For 11 crystals that contain tantalum, unnamed-code calculations at the PBEsol level give the basal-plane phonon-limited resistivity at 300 K, minimum optical phonon frequency and Young's modulus shown below.

| crystal | basal-plane phonon-limited resistivity at 300 K (μΩ cm) | min. optical phonon at Γ (cm⁻¹) | Young's modulus (GPa) |
|---|---|---|---|
| Ta2NbC3 (I4/mmm) | 14 | 137.0 | 577.3 |
| Ta3MoN4 (P-6m2) | 27 | 155.0 | 556.9 |
| TaWMoN3 (R3) | 27 | 165.8 | 516.2 |
| ZrTaNb2N4 (P-6m2) | 19 | 101.5 | 497.4 |
| TaAl2W5 (P-4m2) | 26 | 120.9 | 362.5 |
| TaW2Mo (P4mm) | 4 | 120.7 | 334.4 |
| TaMoN (P3m1) | 37 | 104.8 | 275.3 |
| TaCu2 (P6/mmm) | 39 | 101.5 | 233.1 |
| TiTaAlW (P4mm) | 42 | 131.2 | 209.4 |
| Ta3Al5 (P4/mmm) | 39 | 89.3 | 179.7 |
| TiTa3Ru2 (P4/mmm) | 32 | 87.0 | 177.0 |

Young's modulus ranges from 177.0 GPa for TiTa3Ru2 to 577.3 GPa for Ta2NbC3. By and large, the crystals with the higher Young's modulus are also those with the higher minimum optical phonon frequency. Against this tendency, the Young's modulus of ZrTaNb2N4 exceeds that of TiTaAlW (497.4 GPa against 209.4 GPa), while its minimum optical phonon frequency is lower: 101.5 cm⁻¹ against 131.2 cm⁻¹. The 4 crystals that contain nitrogen have a mean Young's modulus of 461.4 GPa. The others average 296.2 GPa.